Comparing crystals that contain boron by band gaps

For 18 crystals that contain boron, we calculated the band gaps with LDA, using Quantum ESPRESSO, and gathered the results in the table. These calculations start from structures that had already been relaxed with another method, r2SCAN+D3(BJ). One property here is not a result of the calculations at all: the mean atomic mass follows from the formula alone. Keep in mind that LDA tends to give band gaps smaller than those found in measurements.

```
crystal     structure  mean atomic mass (u)  band gap (eV)
GaB5N6          P-62m                  17.3            3.7
AlB5N6          P-62m                  13.8            3.7
InB5N6          P-62m                  21.1            3.1
B4PN3            R-3m                  14.5            2.3
ScB5N6          P-62m                  15.3            2.2
AlGaBN3            Cm                  24.9            1.4
B2AsN              C2                  27.6            1.3
AlB2N3            R32                  15.1            1.2
AlB3P4           Imm2                  22.9            0.7
AlB3As4          Imm2                  44.9            0.6
B2AsN            Cmm2                  27.6            0.3
Al3B3As2N4       P3m1                  26.6            0.0
AlIn2B3N6        P3m1                  31.1            0.0
InBN2            Pmm2                  38.4            0.0
InB5PN5          P3m1                  22.5            0.0
InB2N3            R32                  29.7            0.0
B2SbN            Cmm2                  39.3            0.0
AlB3P2N2         P3m1                  18.7            0.0
```

The band gap generally moves against the mean atomic mass. Crystals with a higher mean atomic mass mostly show a smaller band gap, even if not all of them do. B2AsN (C2) and AlB3P2N2 go against this trend. B2AsN (C2) has the higher mean atomic mass (27.6 u against 18.7 u), yet its band gap is larger, at 1.3 eV against 0.0 eV.